For 13 crystals with the wurtzite structure, the lattice parameter c, volume per atom and formation energy were calculated with SevenNet-0 using SevenNet, and the results are collected below.

| crystal | c (Å) | volume per atom (Å³) | formation energy (eV/atom) |
|---|---|---|---|
| MgTe | 7.5682 | 34.575 | -0.9000 |
| GeSn | 7.1706 | 30.010 | 0.0369 |
| SiSn | 7.0060 | 27.706 | 0.1622 |
| GaAs | 6.6836 | 23.806 | -0.3453 |
| AuS | 6.6749 | 23.026 | 0.0692 |
| CuBr | 6.6485 | 23.131 | -0.3313 |
| BeTe | 6.5963 | 22.798 | -0.3902 |
| GaP | 6.3706 | 20.872 | -0.4237 |
| AlP | 6.3583 | 20.833 | -0.6503 |
| GeC | 5.3475 | 12.205 | 0.4135 |
| GaN | 5.2415 | 11.747 | -0.5118 |
| SiC | 5.0672 | 10.497 | -0.2751 |
| BN | 4.2236 | 5.972 | -1.2362 |

The lattice parameter c is largest for MgTe, at 7.5682 Å, and smallest for BN, at 4.2236 Å. The volume per atom is usually larger where the lattice parameter c is larger. Compared with CuBr, AuS has a larger lattice parameter c (6.6749 Å versus 6.6485 Å) and yet a smaller volume per atom (23.026 Å³ versus 23.131 Å³). The lattice parameter c increases steadily down the group: GaN 5.2415 Å, GaP 6.3706 Å, GaAs 6.6836 Å.